The table lists 15 point defects in crystals that contain selenium. For each crystal it gives the change in volume per atom and distance to the site's neighbours. All values were calculated with r2SCAN in the unnamed code.

| crystal | crystal structure | defect | change in volume (%) | mean distance to neighbours (Å) |
|---|---|---|---|---|
| CdHg2Te2Se | P3m1 | Br-doped, cell of 24 atoms | 2.862 | 3.0635 |
| SnPbSeS | R3m | Ga-doped, cell of 28 atoms | −3.636 | 2.9924 |
| PbSe | rock salt | P-doped, cell of 32 atoms | −1.320 | 2.9560 |
| Pt3Te4Se2 | Cm | 12.5% Bi | −0.901 | 2.7715 |
| MgCdSe2 | P3m1 | Sb-doped, cell of 36 atoms | 1.185 | 2.7683 |
| Cu3SbSe4 | Pmn2_1 | Bi-doped, cell of 32 atoms | 1.450 | 2.7374 |
| CdSe | wurtzite | Ge-doped, cell of 36 atoms | 0.528 | 2.7084 |
| Zn5Cd2Se2S5 | R3m | 25% Sb | 1.308 | 2.6803 |
| Cu3AsSe4 | I-42m | Br-doped, cell of 32 atoms | 0.994 | 2.6466 |
| BeSe | zinc blende | I-doped, cell of 54 atoms | 1.095 | 2.5195 |
| Ti5Se4 | I4/m | S-doped, cell of 27 atoms | −0.784 | 2.5104 |
| InCuSe2 | I-42d | 12.5% Fe | 0.586 | 2.4428 |
| GaAgSe2 | I-42d | Zn-doped, cell of 40 atoms | −0.298 | 2.4424 |
| CdCu2GeSe4 | I-42m | Ga-doped, cell of 32 atoms | −0.082 | 2.4163 |
| CuBSe2 | I-42d | 5% Bi | 1.931 | 2.3330 |

The change in volume per atom ranges from −3.636 % to 2.862 %. The low end is Ga-doped SnPbSeS. The high end is Br-doped CdHg2Te2Se. The change in volume per atom and the distance to the site's neighbours seem unrelated in this set.